Log entry: transverse speed of sound and band gap of crystals that contain oxygen

Calculated values, PBE in the unnamed code: transverse speed of sound and band gap for 6 crystals that contain oxygen, one row per crystal.

```
crystal             structure  transverse speed of sound (km/s)  band gap (eV)
Ba2TaAlO6               Fm-3m                              3.55           3.64
In4Si3GeO14              R-3m                              3.71           1.59
GeO2                 P4_2/mnm                              4.55           1.23
HgReO3       cubic perovskite                              2.43           0.00
TiInO3       cubic perovskite                              3.42           0.00
TiAg2MoO6              P4/mmm                              3.47           0.00
```

Where the band gap is larger, the transverse speed of sound is usually higher too. The rule is not strict. One exception is Ba2TaAlO6: its band gap is larger than that of GeO2 (3.64 eV against 1.23 eV), yet its transverse speed of sound is lower (3.55 km/s against 4.55 km/s).

I expect these PBE band gaps to be on the low side compared with measurements.